Crystals that contain lead compared by effective electron masses

Using SIESTA at the PW91 level, we computed the effective electron masses of 7 crystals that contain lead. The table collects these results. We did not relax the structures again, since they had already been relaxed with PBEsol. Unlike the other values, the mean atomic mass needs no calculation beyond the formula.

| crystal | mean atomic mass (u) | electron mass (mₑ) |
|---|---|---|
| Ba2HfPbO6 (P4/mmm) | 75.63 | 0.172 |
| Si3PbC4 (Cm) | 42.44 | 0.462 |
| ZrSnPb2O6 (P4/mmm) | 72.03 | 0.290 |
| Pb5Te2Se2S (R3m) | 148.12 | 0.129 |
| Ba2ZrPbO6 (P4/mmm) | 66.91 | 0.188 |
| Ba2TiPbO6 (Amm2) | 62.57 | 0.556 |
| HfSnPb2O6 (P4/mmm) | 80.76 | 0.294 |

Compare the effective electron mass with the mean atomic mass: where the first is larger, the second is usually lower. HfSnPb2O6 and Ba2ZrPbO6 go against this. The effective electron mass is larger for HfSnPb2O6 (0.294 mₑ) than for Ba2ZrPbO6 (0.188 mₑ), whereas the mean atomic mass of HfSnPb2O6, 80.76 u, is higher than that of Ba2ZrPbO6, 66.91 u. Of the crystals in the table, Ba2TiPbO6 has the largest effective electron mass, 0.556 mₑ, and Pb5Te2Se2S has the smallest, 0.129 mₑ.

Calculations of this kind do not tell us whether all of these crystals can be made, and some of them exist only on paper.